**Density, density of states near the Fermi level and volume per atom of crystals that contain tungsten**

Using rev-vdW-DF2 in VASP, the density, density of states near the Fermi level and volume per atom were calculated for 7 crystals that contain tungsten, and the results are tabulated below. The mean atomic mass is fixed by the formula and does not depend on the calculations.

| crystal | density (g/cm³) | DOS within 0.2 eV of the Fermi level (states/eV per atom) | volume per atom (Å³) | mean atomic mass (u) |
|---|---|---|---|---|
| HfWTe4 (P-6m2) | 8.77 | 0.301 | 27.5 | 145 |
| TiWTe4 (P-6m2) | 7.84 | 0.346 | 26.2 | 124 |
| ZrWTe4 (P-6m2) | 7.87 | 0.351 | 27.6 | 131 |
| WS2 (P6_3mc) | 7.76 | 0.361 | 17.7 | 83 |
| PtWS4 (C2/m) | 7.44 | 0.471 | 18.9 | 85 |
| VWP2Cl2 (P-6m2) | 6.10 | 0.734 | 16.7 | 61 |
| WPBr (P-6m2) | 8.87 | 0.892 | 18.4 | 98 |

Of all the entries, WPBr has the highest density of states near the Fermi level, at 0.892 states/eV per atom. The lowest density of states near the Fermi level, 0.301 states/eV per atom, is found for HfWTe4. The density of states near the Fermi level and the mean atomic mass broadly run in opposite directions: crystals with a higher density of states near the Fermi level generally have a lower mean atomic mass. WPBr and WS2 run against this: WPBr has the higher density of states near the Fermi level (0.892 states/eV per atom against 0.361 states/eV per atom), yet its mean atomic mass is higher, 98 u against 83 u. Of the entries, 3 contain tellurium. Their mean density of states near the Fermi level is 0.333 states/eV per atom, compared with 0.615 states/eV per atom for the others.